## Computed lattice parameter a, band gap and lattice parameter b of crystals of space group Pca2_1

For 8 crystals of space group Pca2_1, the lattice parameter a, band gap and lattice parameter b were calculated with r2SCAN in the unnamed plane-wave code and collected in the table below.

<table>
<tr><th>crystal</th><th>a (Å)</th><th>band gap (eV)</th><th>b (Å)</th></tr>
<tr><td>HfSe2</td><td>6.6767</td><td>1.1</td><td>6.3685</td></tr>
<tr><td>NiAsP</td><td>5.5953</td><td>0.0</td><td>5.5979</td></tr>
<tr><td>ZrS2</td><td>6.4311</td><td>1.3</td><td>6.1069</td></tr>
<tr><td>ZnAlNO</td><td>5.4770</td><td>2.7</td><td>6.3106</td></tr>
<tr><td>HfO2</td><td>5.2474</td><td>4.9</td><td>5.0304</td></tr>
<tr><td>HfS2</td><td>6.3724</td><td>1.5</td><td>6.0539</td></tr>
<tr><td>LiSiNO</td><td>5.1863</td><td>6.2</td><td>6.3479</td></tr>
<tr><td>ZrO2</td><td>5.2863</td><td>4.4</td><td>5.0725</td></tr>
</table>

A larger lattice parameter a tended to go with a smaller band gap in this table. Not every pair followed it. ZrS2 had a larger lattice parameter a than NiAsP (6.4311 Å against 5.5953 Å), but a band gap of 1.3 eV, which was larger than the 0.0 eV of NiAsP. For the series HfO2 5.2474 Å, HfS2 6.3724 Å, HfSe2 6.6767 Å, where one element was replaced by the next heavier one in its group each time, the lattice parameter a rose throughout.